We calculated the volume per atom and density of 13 crystals of space group P4/nmm that contain oxygen with MACE-MPA-0+D3(BJ). The calculations were run in MACE, and the results are collected in the table below. The mean atomic mass listed here follows from the formula alone and is not an output of the calculations.

| crystal | volume per atom (Å³) | density (g/cm³) | mean atomic mass (u) |
|---|---|---|---|
| LiHO | 8.9 | 1.49 | 8 |
| Na2BH4ClO4 | 10.4 | 2.13 | 13 |
| NaLiO | 9.8 | 2.61 | 15 |
| NbAsO5 | 13.5 | 4.36 | 35 |
| YIO | 23.9 | 5.37 | 77 |
| Sb2S2O | 19.7 | 5.44 | 65 |
| YCuSO | 14.8 | 5.63 | 50 |
| NdIO | 24.6 | 6.47 | 96 |
| Bi2S2O | 21.5 | 7.68 | 100 |
| BiIO | 24.0 | 8.12 | 117 |
| BiBrO | 20.6 | 8.18 | 102 |
| CeHfO4 | 12.0 | 8.81 | 64 |
| CuBiSeO | 17.1 | 8.94 | 92 |

Among these crystals the volume per atom is largest for NdIO and smallest for LiHO, with values of 24.6 Å³ and 8.9 Å³. The volume per atom and the mean atomic mass tend to go together here. Where the volume per atom is larger, the mean atomic mass is mostly higher as well. YIO and BiBrO show an exception. The volume per atom is larger for YIO (23.9 Å³, against 20.6 Å³ for BiBrO), yet the mean atomic mass of YIO is lower: 77 u against 102 u. A mean volume per atom of 24.2 Å³ is found for the 3 crystals that contain iodine, against 14.8 Å³ for all other crystals in the table.